The minimum direct gap and volume per atom of crystals of space group P-3m1 compared

Here we look at 13 crystals of space group P-3m1. Their minimum direct gap and volume per atom, given in the table, come from calculations with HSE06+D3 carried out in VASP 6.6.1. Only the mean atomic mass does not stem from the calculations, since the formula already determines it.

```json
[
  {"crystal": "Mg2Sc2Te2S3", "minimum direct gap (eV)": 2.721, "volume per atom (Å³)": 26.09, "mean atomic mass (u)": 54},
  {"crystal": "Bi4P2Se3", "minimum direct gap (eV)": 0.719, "volume per atom (Å³)": 26.86, "mean atomic mass (u)": 126},
  {"crystal": "Sb2S3", "minimum direct gap (eV)": 0.972, "volume per atom (Å³)": 24.79, "mean atomic mass (u)": 68},
  {"crystal": "Zn2Al2Se5", "minimum direct gap (eV)": 1.487, "volume per atom (Å³)": 22.37, "mean atomic mass (u)": 64},
  {"crystal": "V2Pd3S8", "minimum direct gap (eV)": 2.565, "volume per atom (Å³)": 23.39, "mean atomic mass (u)": 52},
  {"crystal": "ZrSn3Se8", "minimum direct gap (eV)": 1.016, "volume per atom (Å³)": 26.54, "mean atomic mass (u)": 90},
  {"crystal": "Al2Cd2Se5", "minimum direct gap (eV)": 1.346, "volume per atom (Å³)": 24.50, "mean atomic mass (u)": 75},
  {"crystal": "Sb2Se3", "minimum direct gap (eV)": 0.570, "volume per atom (Å³)": 27.68, "mean atomic mass (u)": 96},
  {"crystal": "Sb2Te3", "minimum direct gap (eV)": 0.629, "volume per atom (Å³)": 33.08, "mean atomic mass (u)": 125},
  {"crystal": "Bi4Sb2Se3", "minimum direct gap (eV)": 0.880, "volume per atom (Å³)": 29.99, "mean atomic mass (u)": 146},
  {"crystal": "Ca2Al2Se5", "minimum direct gap (eV)": 1.709, "volume per atom (Å³)": 26.00, "mean atomic mass (u)": 59},
  {"crystal": "Mg2Al2Se5", "minimum direct gap (eV)": 2.210, "volume per atom (Å³)": 23.15, "mean atomic mass (u)": 55},
  {"crystal": "Mg2In2Te2S3", "minimum direct gap (eV)": 2.373, "volume per atom (Å³)": 26.12, "mean atomic mass (u)": 70}
]
```

The volume per atom ranges from 22.37 Å³ for Zn2Al2Se5 up to 33.08 Å³ for Sb2Te3. There is a general tendency for the volume per atom to be larger in crystals whose mean atomic mass is higher, even if not every pair follows it. Zn2Al2Se5 and Mg2Sc2Te2S3 go against this tendency. Zn2Al2Se5 has the higher mean atomic mass (64 u against 54 u), yet its volume per atom is smaller: 22.37 Å³ against 26.09 Å³. A second exception appears when Al2Cd2Se5 is compared with Ca2Al2Se5. Al2Cd2Se5 has the higher mean atomic mass (75 u against 59 u), yet its volume per atom of 24.50 Å³ is smaller than the 26.00 Å³ found for Ca2Al2Se5.